**A table of net spin moment per atom, degree of spin polarisation near the Fermi level, density of states near the Fermi level and volume per atom for crystals that contain indium**

Using SIESTA with PBE, the net spin moment per atom, degree of spin polarisation near the Fermi level, density of states near the Fermi level and volume per atom of 9 crystals that contain indium were calculated, and they are listed in the following table.

| crystal | structure | net moment per atom (μB) | degree of spin polarisation (%) | DOS within 0.2 eV of the Fermi level (states/eV per atom) | volume per atom (Å³) |
|---|---|---|---|---|---|
| InCoAu2Sn2 | Immm | 0.2 | 50.0 | 0.81 | 20.41 |
| InCo | R-3m | 0.5 | 61.6 | 1.04 | 16.25 |
| In2Fe3 | R-3m | 1.4 | 57.1 | 1.07 | 16.23 |
| In3Co2Ni | P-3m1 | 0.3 | 11.5 | 0.51 | 15.64 |
| In2Co3 | R-3m | 0.8 | 62.5 | 1.16 | 15.45 |
| InCo2Ge | Heusler | 0.3 | 13.4 | 0.44 | 13.98 |
| InCo2Ni | I4/mmm | 0.8 | 75.0 | 1.38 | 13.33 |
| MnInO3 | R3m | 0.8 | 67.2 | 0.16 | 12.17 |
| Co3InN | Pm-3m | 0.6 | 44.4 | 0.60 | 11.44 |

- The net spin moment per atom and the degree of spin polarisation near the Fermi level tend to rise together: a larger net spin moment per atom usually goes with a higher degree of spin polarisation near the Fermi level.
- An exception is In2Fe3, whose net spin moment per atom of 1.4 μB is larger than that of In2Co3 (0.8 μB), while its degree of spin polarisation near the Fermi level, 57.1 %, is lower than that of In2Co3, 62.5 %.
- Among these crystals, the net spin moment per atom is largest for In2Fe3 (1.4 μB) and smallest for InCoAu2Sn2 (0.2 μB).